Summary of surface energy, ionisation energy, minimum direct gap and electron affinity for films that contain phosphorus

Below are the surface energy, ionisation energy, minimum direct gap and electron affinity of 12 films that contain phosphorus. All values were calculated with PBE in Quantum ESPRESSO 7.5.

<table>
<tr><th>crystal</th><th>crystal structure</th><th>film</th><th>surface energy (J/m²)</th><th>ionisation energy (eV)</th><th>minimum direct gap (eV)</th><th>electron affinity (eV)</th></tr>
<tr><td>RuP4(001)</td><td>P-1</td><td>11.7 Å</td><td>1.40</td><td>4.97</td><td>0.3</td><td>4.7</td></tr>
<tr><td>Al2GaInP4(010)</td><td>Cm</td><td>6.0 Å</td><td>0.80</td><td>5.50</td><td>0.6</td><td>4.9</td></tr>
<tr><td>Al3GaPN3(11-20)</td><td>P3m1</td><td>8.3 Å</td><td>0.81</td><td>4.57</td><td>0.7</td><td>3.9</td></tr>
<tr><td>Al2InP3(11-20)</td><td>P3m1</td><td>6.0 Å</td><td>0.79</td><td>5.51</td><td>0.7</td><td>4.9</td></tr>
<tr><td>LiP5(100)</td><td>Pna2_1</td><td>5.2 Å</td><td>0.60</td><td>4.57</td><td>0.7</td><td>3.9</td></tr>
<tr><td>Al5SbAs3P(11-20)</td><td>R3m</td><td>8.2 Å</td><td>0.62</td><td>5.16</td><td>1.3</td><td>4.2</td></tr>
<tr><td>Ga2In3P5(100)</td><td>I-4m2</td><td>8.2 Å</td><td>0.61</td><td>5.19</td><td>1.3</td><td>3.9</td></tr>
<tr><td>GaIn5P6(10-10)</td><td>P31m</td><td>6.2 Å</td><td>0.59</td><td>5.42</td><td>1.4</td><td>4.2</td></tr>
<tr><td>Ga3In2P5(010)</td><td>Cm</td><td>8.0 Å</td><td>0.63</td><td>5.31</td><td>1.5</td><td>4.0</td></tr>
<tr><td>Al3AsP2(010)</td><td>Imm2</td><td>17.8 Å</td><td>0.89</td><td>5.47</td><td>1.6</td><td>4.5</td></tr>
<tr><td>Ga5SbP4(100)</td><td>Imm2</td><td>4.0 Å</td><td>0.48</td><td>5.42</td><td>1.7</td><td>3.7</td></tr>
<tr><td>Al3GaSb2P2(11-20)</td><td>R3m</td><td>4.2 Å</td><td>0.42</td><td>5.43</td><td>1.8</td><td>3.7</td></tr>
</table>

The surface energy ranged from 0.42 J/m² for Al3GaSb2P2(11-20) to 1.40 J/m² for RuP4(001). On the whole, the electron affinity rose with the surface energy, though not in every case.

One exception was Al3GaPN3(11-20): its surface energy was higher than that of Al5SbAs3P(11-20) (0.81 J/m² against 0.62 J/m²), yet its electron affinity was smaller (3.9 eV against 4.2 eV). Another pair that did not follow the tendency was Al3AsP2(010) and Al2InP3(11-20). Al3AsP2(010) had the higher surface energy (0.89 J/m² versus 0.79 J/m²), but its electron affinity was smaller, at 4.5 eV against 4.9 eV. Averaged over the 3 crystals that contain antimony, the surface energy was 0.51 J/m², compared with 0.79 J/m² for the others.